Below are 12 crystals that contain iron with their volumes per atom. The values come from calculations with MACE-MPA-0, run in MACE 0.3.16. The mean atomic mass comes from the chemical formula, not from the calculations.

| crystal | structure | mean atomic mass (u) | volume per atom (Å³) |
|---|---|---|---|
| FeAgPt2 | P4/mmm | 138.5 | 15.26 |
| Fe3Cu3Sn2 | P-6m2 | 74.4 | 14.32 |
| MgFePbH6 | F-43m | 32.6 | 9.15 |
| BiFeO3 | Pnma | 62.6 | 12.53 |
| FeRh2O4 | spinel | 46.5 | 11.51 |
| Sr2TaFeO6 | P4/mmm | 50.8 | 13.13 |
| LuGaFeO4 | R3m | 52.1 | 12.72 |
| MnFePdPt | P4mm | 103.1 | 14.73 |
| AlFeBi2O6 | P4/mmm | 59.7 | 11.53 |
| FeCo2Ni2Ru | Pc | 65.4 | 11.68 |
| FeRuBi2O6 | Pmm2 | 67.1 | 14.62 |
| Na2CdFeAs2 | P-4m2 | 60.7 | 21.41 |

A larger volume per atom goes with a higher mean atomic mass in most cases here. This does not hold for Na2CdFeAs2 and Fe3Cu3Sn2. Na2CdFeAs2 has the larger volume per atom of the two, 21.41 Å³ against 14.32 Å³. Its mean atomic mass of 60.7 u is lower than the 74.4 u of Fe3Cu3Sn2.

Sr2TaFeO6 and FeCo2Ni2Ru likewise do not follow the tendency. With 13.13 Å³, the volume per atom of Sr2TaFeO6 is larger than the 11.68 Å³ of FeCo2Ni2Ru. Its mean atomic mass of 50.8 u is nonetheless lower than 65.4 u. Of these crystals, Na2CdFeAs2 has the largest volume per atom, at 21.41 Å³. MgFePbH6 has the smallest volume per atom, at 9.15 Å³.